## Calculated distance to the site's neighbours, change in volume per atom and gap between filled and empty levels of silicon-doped crystals that contain oxygen

Listed below are 8 silicon-doped crystals that contain oxygen together with their distance to the site's neighbours, change in volume per atom and gap between filled and empty levels. Each value is the result of a PBE calculation performed in Quantum ESPRESSO.

```
crystal    crystal structure                      defect  mean distance to neighbours (Å)  change in volume (%)  gap between filled and empty levels (eV)
ZrHfO4                  Cmmm  Si-doped, cell of 24 atoms                             1.88                −4.790                                       3.1
SnO2                P4_2/mnm  Si-doped, cell of 24 atoms                             1.87                −4.719                                       0.8
ZrHfGe2O8                I-4  Si-doped, cell of 24 atoms                             1.68                −1.523                                       4.0
Hf3TiO8                P-43m  Si-doped, cell of 48 atoms                             1.69                −0.609                                       3.4
AlGaIn2O6                 R3  Si-doped, cell of 40 atoms                             1.86                −0.516                                       0.0
Al3InO6                   R3  Si-doped, cell of 40 atoms                             1.85                 0.508                                       0.0
AlGaO3                   R-3  Si-doped, cell of 40 atoms                             1.83                 1.167                                       0.0
Al3NO3                  R-3m  Si-doped, cell of 28 atoms                             2.26                 7.541                                       0.0
```

The mean gap between filled and empty levels is 3.5 eV for the 3 crystals that contain hafnium and 0.2 eV for all other crystals in the table. A larger gap between filled and empty levels mostly goes together with a smaller change in volume per atom in this table. One departure from the trend concerns Si-doped ZrHfGe2O8 and Si-doped ZrHfO4. With a gap between filled and empty levels of 4.0 eV, Si-doped ZrHfGe2O8 lies above Si-doped ZrHfO4 at 3.1 eV, but its change in volume per atom, −1.523 %, is larger than that of Si-doped ZrHfO4, −4.790 %.